The maximum gap near the Fermi level and maximum atomic spin moment of point defects in crystals that contain selenium

For 16 point defects in crystals that contain selenium, we calculated the maximum gap near the Fermi level and maximum atomic spin moment with HSE06@PBE, using GPAW. The results are collected in the table that follows. The atomic positions and cell shapes come from an earlier relaxation with r2SCAN, a different method from the one used for the values themselves.

| crystal | crystal structure | defect | max. gap near the Fermi level (eV) | max. spin moment of an atom (μB) |
|---|---|---|---|---|
| MoSeS | – | 8.33% Bi, sheet | 0.635 | 0.252 |
| NaPSe2 | C2/m | P-on-Se antisite (4-fold site), cell of 32 atoms | 0.759 | 0.123 |
| Ga2HgSe4 | I-4 | Sb-doped, cell of 35 atoms | 0.800 | 0.239 |
| Ge2Se3S | C2 | 16.7% As | 0.836 | 0.268 |
| MgCdSeS | Pmm2 | As-doped, cell of 32 atoms | 1.032 | 0.227 |
| Ga4Se3S | – | Se-on-Ga antisite (site 4 of 4), sheet, cell of 32 atoms | 1.105 | 0.148 |
| MgSe2 | Pa-3 | I-doped, cell of 24 atoms | 1.137 | 0.264 |
| Mg2Cd2Te3Se | C2 | 5.56% Sb | 1.156 | 0.192 |
| Na2MgSe2 | Ibam | P-doped, cell of 30 atoms | 1.315 | 0.251 |
| Sn2SeS3 | Imm2 | N-doped, cell of 24 atoms | 1.352 | 0.282 |
| In2CdSe4 | P-42m | P-doped, cell of 28 atoms | 1.366 | 0.277 |
| Mg3Se2S | I-4m2 | 10% Sb | 1.489 | 0.245 |
| GaSe | – | As-doped, sheet, cell of 36 atoms | 1.649 | 0.179 |
| Cs2SnSe3 | C2/m | 8.33% Sr | 1.657 | 0.127 |
| LaTlSe2 | R-3m | Se-on-Tl antisite, cell of 28 atoms | 1.800 | 0.872 |
| Mg3Te2Se | I-4m2 | Mg vacancy (next to 4 Te), cell of 29 atoms | 2.014 | 0.166 |

In this table, the maximum atomic spin moment and the maximum gap near the Fermi level show no clear relation to each other. Of all the crystals in the table, the Se-on-Tl antisite in LaTlSe2 has the largest maximum atomic spin moment, at 0.872 μB, and the P-on-Se antisite in NaPSe2 has the smallest, at 0.123 μB. Although MoSeS with 8.33% Bi and P-doped Na2MgSe2 share almost the same maximum atomic spin moment, 0.252 μB and 0.251 μB, the maximum gap near the Fermi level of MoSeS with 8.33% Bi is 0.635 eV and that of P-doped Na2MgSe2 is 1.315 eV.